For 10 single layers, the electron affinity and ionisation energy were calculated with LAK in VASP and are given in the table.

```
crystal   electron affinity (eV)  ionisation energy (eV)
ZnCl2                       2.85                     8.4
LiBr                        1.57                     7.8
CoCl2                       5.30                     7.1
AgBiCl4                     4.65                     6.9
PtS2                        4.60                     6.8
W3MoO8                      5.45                     6.8
Sc2Ge2S5                    4.78                     6.4
W3MoS8                      4.20                     5.9
W3MoSe8                     3.79                     5.4
W3MoTe8                     3.66                     4.8
```

An electron affinity of 5.45 eV is calculated for W3MoO8, the largest value in the table. The smallest, 1.57 eV, belongs to LiBr. No clear relation between the ionisation energy and the electron affinity is seen in this table.